Calculated minimum direct gap, surface energy and electron affinity for films that contain iodine

Below are the minimum direct gap, surface energy and electron affinity of 6 films that contain iodine. We calculated them with PBE, using Quantum ESPRESSO 7.5.

```
crystal            crystal structure    film  minimum direct gap (eV)  surface energy (J/m²)  electron affinity (eV)
Cs2PtI3Cl3(11-20)                R3m  16.1 Å                     1.21                    0.1                    4.79
Zn2As3I(001)                    C2/c   3.9 Å                     1.40                    0.3                    3.85
CdHgAsI(11-20)                   R3m   6.9 Å                     1.49                    0.1                    4.03
KI(110)                    CsCl type  12.3 Å                     3.04                    0.1                    2.00
CsI(110)                   rock salt  16.7 Å                     3.43                    0.1                    1.69
LiI(110)                   rock salt  17.0 Å                     3.78                    0.2                    2.12
```

On the whole, a crystal with a larger electron affinity has a smaller minimum direct gap. This is a tendency, not a law. CdHgAsI(11-20) is an exception. Its electron affinity is larger than that of Zn2As3I(001) (4.03 eV against 3.85 eV). Yet its minimum direct gap is larger: 1.49 eV against 1.40 eV. Of all the crystals here, LiI(110) has the largest minimum direct gap: 3.78 eV. At the other end sits Cs2PtI3Cl3(11-20), with 1.21 eV.